Calculated surface energy and mean nearest-neighbour distance for films with (11-20) faces

Calculated here with PET-OMAD-S in UPET 0.3.1: surface energy and mean nearest-neighbour distance of 10 films with (11-20) faces, one row per crystal.

```json
[
  {"crystal": "TiWC(11-20)", "crystal structure": "P3m1", "film": "7.5 Å", "surface energy (J/m²)": 3.57, "mean nearest-neighbour distance (Å)": 2.06},
  {"crystal": "Nb4PC2S(11-20)", "crystal structure": "P-6m2", "film": "5.0 Å", "surface energy (J/m²)": 2.28, "mean nearest-neighbour distance (Å)": 2.22},
  {"crystal": "ScGaN2(11-20)", "crystal structure": "P3m1", "film": "10.1 Å", "surface energy (J/m²)": 1.39, "mean nearest-neighbour distance (Å)": 1.94},
  {"crystal": "SrAl2Si2(11-20)", "crystal structure": "P-3m1", "film": "6.3 Å", "surface energy (J/m²)": 0.90, "mean nearest-neighbour distance (Å)": 2.60},
  {"crystal": "GaP(11-20)", "crystal structure": "wurtzite", "film": "5.7 Å", "surface energy (J/m²)": 0.83, "mean nearest-neighbour distance (Å)": 2.32},
  {"crystal": "Al4SbAsP2(11-20)", "crystal structure": "R3m", "film": "10.0 Å", "surface energy (J/m²)": 0.74, "mean nearest-neighbour distance (Å)": 2.40},
  {"crystal": "SiGe2Pb(11-20)", "crystal structure": "R3m", "film": "4.2 Å", "surface energy (J/m²)": 0.66, "mean nearest-neighbour distance (Å)": 2.46},
  {"crystal": "MgZn3SeS3(11-20)", "crystal structure": "R3m", "film": "5.9 Å", "surface energy (J/m²)": 0.49, "mean nearest-neighbour distance (Å)": 2.30},
  {"crystal": "MgZnSe2(11-20)", "crystal structure": "R3m", "film": "6.1 Å", "surface energy (J/m²)": 0.45, "mean nearest-neighbour distance (Å)": 2.43},
  {"crystal": "GaIn4Sb5(11-20)", "crystal structure": "R3m", "film": "9.1 Å", "surface energy (J/m²)": 0.42, "mean nearest-neighbour distance (Å)": 2.77}
]
```

Crystals with a higher surface energy tend to have a smaller mean nearest-neighbour distance, though not in every case. An exception is SrAl2Si2(11-20) against MgZn3SeS3(11-20). Its surface energy is higher (0.90 J/m² against 0.49 J/m²), yet its mean nearest-neighbour distance is larger (2.60 Å against 2.30 Å). Of all entries, GaIn4Sb5(11-20) comes out with the largest mean nearest-neighbour distance (2.77 Å) and ScGaN2(11-20) with the smallest mean nearest-neighbour distance (1.94 Å).